## Crystals of space group P4/mmm: density, transverse speed of sound, elastic constant C11 and longitudinal speed of sound

This table collects the calculated density, transverse speed of sound, elastic constant C11 and longitudinal speed of sound of 15 crystals of space group P4/mmm. All values come from r2SCAN calculations carried out in the unnamed code.

| crystal | density (g/cm³) | transverse speed of sound (km/s) | C11 (GPa) | longitudinal speed of sound (km/s) |
|---|---|---|---|---|
| CuSnPF | 5.6 | 2.65 | 107.0 | 4.81 |
| Li5TiAs2N | 3.3 | 3.99 | 110.8 | 6.41 |
| YCd4BiO4 | 7.3 | 1.96 | 124.8 | 4.03 |
| YCd4SbO4 | 6.7 | 2.22 | 139.2 | 4.42 |
| YCd4AsO4 | 6.7 | 2.39 | 162.6 | 4.69 |
| ZnCdSn2O4 | 7.1 | 2.22 | 175.6 | 4.92 |
| Ti2NbAl5 | 4.2 | 4.51 | 199.5 | 7.53 |
| CaMgHf2P4 | 5.9 | 3.39 | 226.6 | 5.74 |
| Al6Cu3PtRu2 | 7.8 | 3.13 | 239.4 | 5.90 |
| Nb3W | 11.1 | 1.75 | 295.8 | 4.74 |
| ZrHfAsC | 9.0 | 3.50 | 309.3 | 5.91 |
| LaYAl2O6 | 6.0 | 4.93 | 378.3 | 8.27 |
| Rb2TaNbO6 | 6.8 | 4.41 | 417.2 | 7.41 |
| TiInN2 | 7.1 | 4.02 | 423.5 | 7.29 |
| Hf2TaNbC4 | 12.0 | 4.25 | 563.4 | 6.92 |

There is a general tendency for a higher transverse speed of sound to be accompanied by a higher longitudinal speed of sound. The tendency does not hold for YCd4SbO4 and Nb3W. Here the crystal with the higher transverse speed of sound, YCd4SbO4 (2.22 km/s against 1.75 km/s), has the lower longitudinal speed of sound (4.42 km/s against 4.74 km/s). Replacing one element by the next in its group lowers the transverse speed of sound each time: YCd4AsO4 2.39 km/s, YCd4SbO4 2.22 km/s, YCd4BiO4 1.96 km/s.